Results for transverse speed of sound and Young's modulus of crystals of three elements

Below, 6 crystals of three elements are listed together with their transverse speed of sound and Young's modulus, which were obtained from r2SCAN calculations in the unnamed code.

```
crystal   structure  transverse speed of sound (km/s)  Young's modulus (GPa)
AlGa3Co4      Im-3m                              3.38                  252.4
Ga2GeO5        C2/c                              3.59                  187.3
ZrNbSi2        R-3m                              3.29                  155.1
GaIn2As3       P3m1                              2.44                   82.7
GaInS3          R3c                              2.20                   61.2
Li2MgHg      P4/mmm                              1.90                   48.6
```

For AlGa3Co4 a Young's modulus of 252.4 GPa was obtained, the highest in the set, and for Li2MgHg one of 48.6 GPa, the lowest. Crystals with a higher transverse speed of sound tend to have a higher Young's modulus as well. Against the trend, a higher transverse speed of sound is found for Ga2GeO5 than for AlGa3Co4 (3.59 km/s and 3.38 km/s), whereas the Young's modulus of Ga2GeO5 is lower: 187.3 GPa, compared with 252.4 GPa.